This table holds calculated densities of states near the Fermi level for 20 crystals that contain silicon. The method is PBE, and the program is FLEUR. Structure relaxation was done separately, with PBEsol. The mean atomic mass is read off the formula. It is not an output of the calculations.

```
crystal    structure  DOS within 0.2 eV of the Fermi level (states/eV per atom)  mean atomic mass (u)
CaSi2         I4/mmm                                                       0.35                    32
NiPdSi4       P4/mmm                                                       0.32                    46
Pt6SiGe2         P-6                                                       0.20                   149
BeSiN2         P-6m2                                                       0.10                    16
WMoSiC          P3m1                                                       0.35                    80
Si3Ge2Sn        P3m1                                                       0.09                    58
PtSi       CsCl type                                                       0.33                   112
NiSi2      CdI2 type                                                       0.29                    38
Co3NiSiPb       P3m1                                                       1.17                    78
HfTiSi4         Amm2                                                       0.23                    56
Si2Sn           Imma                                                       0.13                    58
TaSi2         P6_222                                                       0.34                    79
NaAlSi        P4/nmm                                                       0.14                    26
Si2C           P-3m1                                                       0.22                    23
CoMoSi4       P4/mmm                                                       0.23                    45
Pt4Si3Ge         R3m                                                       0.23                   117
Ti2SiC          Pmm2                                                       0.57                    34
ZrTiMoSi6         P2                                                       0.27                    45
AlPd2Si2       P-3m1                                                       0.39                    59
HfTiSi2       P2_1/m                                                       0.27                    71
```

Knowing the density of states near the Fermi level of a crystal in this table tells us little about its mean atomic mass.